# Minimum optical phonon frequency, maximum zone-centre phonon frequency without LO shift, formation energy and mean nearest-neighbour distance of crystals that contain aluminium

Calculated quantities: minimum optical phonon frequency, maximum zone-centre phonon frequency without LO shift, formation energy and mean nearest-neighbour distance. Set: 9 crystals that contain aluminium. Method: PET-MAD-S 1.6. Program: UPET.

```
crystal,structure,min. optical phonon at Γ (cm⁻¹),"max. phonon at Γ, no LO shift (cm⁻¹)",formation energy (eV/atom),mean nearest-neighbour distance (Å)
Zr10AlGaPb6,P-31m,52.4,327.7,-0.496,2.897
Mg10Al3Cd,Cm,55.6,315.6,-0.009,2.873
AlCuAg2,Pmm2,82.3,265.4,-0.021,2.705
Al5SbAs2P2,Imm2,65.6,437.3,-0.558,2.448
Sc4Al2InN7,I4mm,-135.6,793.3,-1.569,2.097
Al2In4PN5,P3m1,45.9,783.1,-0.380,2.080
AlGa3P2N2,Cmm2,131.7,559.0,-0.483,2.075
AlGaPN,Pmm2,162.4,575.9,-0.618,2.066
AlB2PN2,I-4m2,290.1,946.5,-0.709,1.776
```

The largest value of formation energy is found for Mg10Al3Cd, the smallest for Sc4Al2InN7. The two values are −0.009 eV/atom and −1.569 eV/atom. Crystals with a higher formation energy mostly have a lower maximum zone-centre phonon frequency without LO shift. The tendency does not hold for Al2In4PN5 compared with Al5SbAs2P2. Although the formation energy of Al2In4PN5 is higher (−0.380 eV/atom against −0.558 eV/atom), its maximum zone-centre phonon frequency without LO shift, 783.1 cm⁻¹, is higher than the 437.3 cm⁻¹ of Al5SbAs2P2. Negative entries in the phonon table denote imaginary frequencies. Their presence indicates that the structure is not stable in this form.